**Single layers that contain phosphorus: energy above the bulk and mean nearest-neighbour distance**

This page collects energy above the bulk and mean nearest-neighbour distance for 13 single layers that contain phosphorus. All values come from LDA calculations in CP2K 2026.2.

| crystal | energy above the bulk (J/m²) | mean nearest-neighbour distance (Å) |
|---|---|---|
| SbP2 | 0.7 | 2.37 |
| ScAgP2S6 | 0.2 | 2.15 |
| B4PN3 | 0.2 | 1.50 |
| Zn2PBr | 0.2 | 2.33 |
| CuSbPCl | 0.4 | 2.47 |
| In2PBr | 0.1 | 2.63 |
| Hg2PBr | 0.2 | 2.53 |
| P | 0.4 | 2.20 |
| Bi2PICl2 | 0.3 | 2.72 |
| CrPSe4 | 0.2 | 2.26 |
| CaNiPI | 0.2 | 2.59 |
| ZrTiPTe2 | 0.3 | 2.62 |
| MnPSe3 | 0.2 | 2.29 |

Across the table, energy above the bulk and mean nearest-neighbour distance vary without a clear pattern between them. At the top of the range for mean nearest-neighbour distance stands Bi2PICl2 with 2.72 Å. At the bottom stands B4PN3 with 1.50 Å.